Calculated density, band gap and volume per atom for crystals of space group Imm2 that contain carbon

This entry collects density, band gap and volume per atom of 8 crystals of space group Imm2 that contain carbon. We calculated everything with PBE, using GPAW.

```
crystal    density (g/cm³)  band gap (eV)  volume per atom (Å³)
Ta4Nb4PC7            10.30           0.00                 12.20
ZrHf2CN2             11.10           0.00                 12.17
TaSi2C3               6.44           0.00                 11.74
ZrSi4C5               3.78           0.75                 11.59
HfSi4C5               5.04           0.79                 11.57
TiSi4C5               3.30           1.27                 11.09
TaWC2                14.62           0.00                 11.04
Si4GeC5               3.73           1.37                 10.90
```

Where only one element changes down a group, the band gap goes up at some steps and down at others: TiSi4C5 1.27 eV, ZrSi4C5 0.75 eV, HfSi4C5 0.79 eV. On the whole, crystals with a higher density have a smaller band gap, though not every pair follows this. Not every pair follows it. For HfSi4C5 the density is 5.04 g/cm³ and for ZrSi4C5 it is 3.78 g/cm³, but the band gap of HfSi4C5 (0.79 eV) is larger than that of ZrSi4C5 (0.75 eV). ZrSi4C5 and Si4GeC5 sit side by side in density, at 3.78 g/cm³ and 3.73 g/cm³, but come apart in band gap, at 0.75 eV and 1.37 eV. Mean band gap: 0.00 eV for the 3 crystals that contain tantalum, 0.84 eV for all others.

Expect the PBE band gaps to be smaller than measured ones, as they usually are.